Calculated values of minimum optical phonon frequency and lattice parameter a for crystals of the Cu3Au type that contain palladium

For 9 crystals of the Cu3Au type that contain palladium, the table gives the minimum optical phonon frequency and lattice parameter a as we calculate them with PET-OMAD-S, using UPET. The formula alone gives the mean atomic mass, so this column is not a calculated result.

\begin{tabular}{lrrr}
\hline
crystal & mean atomic mass (u) & min. optical phonon at Γ (cm⁻¹) & a (Å) \\
\hline
LiPd3 & 82 & 151 & 3.814 \\
Cu3Pd & 74 & 147 & 3.655 \\
MgPd3 & 86 & 141 & 3.906 \\
AuPd3 & 129 & 125 & 3.925 \\
InPd3 & 109 & 121 & 3.970 \\
Pd3Sn & 109 & 114 & 3.972 \\
Cd3Pd & 111 & 107 & 4.164 \\
LaPd3 & 115 & 100 & 4.129 \\
Pd3Pb & 132 & 92 & 4.040 \\
\hline
\end{tabular}

- Crystals with a larger lattice parameter a mostly have a lower minimum optical phonon frequency.
- Cd3Pd and Pd3Pb go against this tendency. The lattice parameter a of Cd3Pd is larger (4.164 Å against 4.040 Å), yet its minimum optical phonon frequency is higher (107 cm⁻¹ against 92 cm⁻¹).
- The lattice parameter a is largest for Cd3Pd, at 4.164 Å, and smallest for Cu3Pd, at 3.655 Å.